Table of formation energy and effective hole mass for crystals that contain chlorine

I calculated the formation energy and effective hole mass for 13 crystals that contain chlorine with PBE+D3(BJ), using VASP 6.6.1, and list the results below.

| crystal | structure | formation energy (eV/atom) | hole mass (mₑ) |
|---|---|---|---|
| CsPbBr2Cl | P4/mmm | −1.540 | 0.158 |
| CsPbICl2 | P4/mmm | −1.503 | 0.168 |
| AuBiAsCl | R3m | −0.008 | 0.626 |
| Ga2Te2ICl | P2/m | −0.632 | 0.683 |
| Bi4S4BrCl3 | Pm | −0.772 | 0.735 |
| Bi2Se2ICl | Pmn2_1 | −0.636 | 0.743 |
| Bi2PICl2 | Pmn2_1 | −0.586 | 0.934 |
| Rb2CdI3Cl | Immm | −1.437 | 1.371 |
| LuScCl6 | R3 | −2.321 | 1.436 |
| Sr3Ga2Cl2O5 | I4/mmm | −2.491 | 1.494 |
| MgCdCl4 | C2/m | −1.582 | 1.496 |
| LiAgAu2Cl8 | P-1 | −0.669 | 2.593 |
| SbI3Cl7F | P1 | −0.771 | 3.233 |

In this set, knowing the effective hole mass of a crystal tells little about its formation energy. I find a mean formation energy of −0.500 eV/atom for the 4 crystals that contain bismuth and of −1.438 eV/atom for the remainder. I find the largest value of formation energy for AuBiAsCl, −0.008 eV/atom, and the smallest for Sr3Ga2Cl2O5, −2.491 eV/atom.